# Crystals that contain tantalum and their minimum optical phonon frequency and Debye temperature

This table covers 10 crystals that contain tantalum. It gives their minimum optical phonon frequency and Debye temperature, calculated with PBEsol. The program was the unnamed code. The mean atomic mass is taken directly from the formula.

| crystal | structure | min. optical phonon at Γ (cm⁻¹) | mean atomic mass (u) | elastic Debye temperature (K) |
|---|---|---|---|---|
| KTaO3 | cubic perovskite | 49.66 | 54 | 606.3 |
| TiTaNbC3 | Imm2 | 168.86 | 60 | 726.5 |
| TaAl3Ni2 | P4/mmm | 107.60 | 63 | 466.4 |
| TaMoC2 | P-6 | 100.58 | 75 | 510.9 |
| Y2TaAs3O | Immm | -88.15 | 86 | 295.5 |
| HfTa2NbN4 | Pmm2 | 141.96 | 86 | 600.7 |
| TaWSi2Ge2 | P4/mmm | 128.08 | 94 | 510.8 |
| HfTaCu2 | P-6m2 | 47.80 | 122 | 231.5 |
| TaWC | R3m | 136.19 | 126 | 350.6 |
| Ta2Re3 | R-3m | 140.60 | 184 | 370.0 |

The Debye temperature is highest for TiTaNbC3, 726.5 K, and lowest for HfTaCu2, 231.5 K. In most cases a higher Debye temperature goes with a lower mean atomic mass. This is a tendency, not a law. An exception: HfTa2NbN4 has a higher Debye temperature than TaAl3Ni2 (600.7 K against 466.4 K). Its mean atomic mass is higher all the same (86 u against 63 u).

A frequency listed with a minus sign is imaginary. The structure with such a mode is not stable in this form.